The table lists the mean nearest-neighbour distance, formation energy, minimum optical phonon frequency and maximum zone-centre phonon frequency without LO shift of 8 crystals of space group Cm that contain selenium. All values were calculated with PET-OMat-S in UPET.

```
crystal        mean nearest-neighbour distance (Å)  formation energy (eV/atom)  min. optical phonon at Γ (cm⁻¹)  max. phonon at Γ, no LO shift (cm⁻¹)
Ti2Pt2SeS7                                  2.3671                      -0.776                             79.9                                406.53
Li3Fe3Se4                                   2.4985                      -0.486                             51.4                                376.97
Zn4Pb4SeS7                                  2.4704                      -0.605                             37.2                                322.87
BiSb3Te4Se2                                 2.9759                      -0.200                             36.3                                173.08
Ba4Y2ScSbSe10                               2.8726                      -1.699                             24.3                                300.38
Cd3Hg3SeS5                                  2.5904                      -0.387                             23.6                                269.23
Hg2SeS                                      2.6326                      -0.153                             21.6                                236.90
Ge2Sb2Te4Se                                 2.7945                      -0.096                           -103.1                                162.32
```

Ge2Sb2Te4Se has the highest formation energy, with -0.096 eV/atom. Ba4Y2ScSbSe10 has the lowest, with -1.699 eV/atom. Compare the formation energy with the maximum zone-centre phonon frequency without LO shift. Where the formation energy is higher, the maximum zone-centre phonon frequency without LO shift tends to be lower. An exception is Li3Fe3Se4. Its formation energy of -0.486 eV/atom is higher than the -1.699 eV/atom of Ba4Y2ScSbSe10. Its maximum zone-centre phonon frequency without LO shift of 376.97 cm⁻¹ is higher than the 300.38 cm⁻¹ of Ba4Y2ScSbSe10.

Check the phonon table for negative frequencies. Each one stands for an imaginary frequency. Their presence means that this form of the structure is not stable. Keep in mind that some of these crystals exist only on paper. The calculations do not show which of them can be made.